Films that contain silicon and their computed work function and mean nearest-neighbour distance

For 17 films that contain silicon, we calculated work function and mean nearest-neighbour distance with PBEsol as implemented in GPAW, and the results are collected below.

```
crystal           crystal structure                    film  work function (eV)  mean nearest-neighbour distance (Å)
WSiC2(11-20)                   P3m1                   9.3 Å                4.63                               1.8967
VSi2(0001)                   P6_422                   6.3 Å                4.25                               2.4774
WSiGe(100)                     Cmcm                   9.2 Å                4.48                               2.5405
Si2Ge3C(100)                   Imm2                   5.4 Å                4.90                               2.1388
PtIrSiGe(010)                Pmn2_1                  11.0 Å                4.84                               2.4434
PtSi(001)                      Pnma                  11.8 Å                4.76                               2.4098
WMo2Si6(001)                   C222                  13.2 Å                4.28                               2.5081
TiSi2(100)                        –  7 Å, Ti at the surface                3.99                               2.4563
Na2AlSi2Sn(100)                   –  8 Å, Sn at the surface                3.65                               2.7191
Al2CuSiN4(11-20)              P-6m2                   4.7 Å                4.91                               1.8230
Pd2SiGe(100)                 Pmn2_1                   3.5 Å                4.74                               2.3298
SrSi2(11-20)              CdI2 type                   9.9 Å                3.54                               2.6675
SiGeC(11-20)                   P3m1                   8.2 Å                4.58                               1.9667
SrYAl4Si4(11-20)                  –   8 Å, Y at the surface                3.90                               2.5974
ZrPtSi2(100)                 Pmn2_1                   8.1 Å                4.19                               2.5320
Ti2NiIrSi2(100)              Pmn2_1                   7.4 Å                4.57                               2.3665
SiC(11-20)                     P3m1                   4.6 Å                4.88                               1.6841
```

If you compare crystals two at a time, the one with the larger work function mostly has the smaller mean nearest-neighbour distance. The tendency does not hold for WSiGe(100) compared with TiSi2(100). Although the work function of WSiGe(100) is larger, at 4.48 eV against 3.99 eV, its mean nearest-neighbour distance of 2.5405 Å is larger than the 2.4563 Å of TiSi2(100).

SiGeC(11-20) and PtIrSiGe(010) form one more exception. Although PtIrSiGe(010) has the larger work function (4.84 eV, compared with 4.58 eV for SiGeC(11-20)), the mean nearest-neighbour distance of PtIrSiGe(010) is larger, at 2.4434 Å against 1.9667 Å. Taking the 4 crystals that contain carbon on their own gives a mean work function of 4.75 eV, against 4.32 eV for the others.